Electron affinity, ionisation energy and band gap of films with (110) faces

This table holds 8 films with (110) faces. For each one it gives the electron affinity, ionisation energy and band gap, as calculated with r2SCAN+rVV10 in VASP. The structures used here come from an earlier relaxation with PBE.

| crystal | crystal structure | film | electron affinity (eV) | ionisation energy (eV) | band gap (eV) |
|---|---|---|---|---|---|
| TiC(110) | zinc blende | 11.7 Å | 3.379 | 3.705 | 0.326 |
| Sn(110) | diamond | 7.0 Å, H-capped | 3.893 | 4.839 | 0.946 |
| MgO(110) | rock salt | 9.0 Å | 2.405 | 4.918 | 2.513 |
| GeSn(110) | zinc blende | 8.8 Å, H-capped | 3.828 | 4.688 | 0.860 |
| In2Se3(110) | Imm2 | 11.6 Å | 4.743 | 6.308 | 1.565 |
| RbKAu2(110) | Heusler | 14.5 Å | 2.825 | 3.610 | 0.785 |
| C(110) | diamond | 11.4 Å, H-capped | 0.692 | 3.105 | 2.412 |
| AlAs(110) | zinc blende | 16.2 Å | 4.311 | 5.635 | 1.324 |

Crystals with a larger electron affinity mostly have a higher ionisation energy as well. There are exceptions. Among the departures from this tendency is TiC(110). Its electron affinity of 3.379 eV exceeds the 2.405 eV of MgO(110), whereas its ionisation energy (3.705 eV) is lower than the 4.918 eV found for MgO(110). The ionisation energy ranges from 3.105 eV for C(110) to 6.308 eV for In2Se3(110).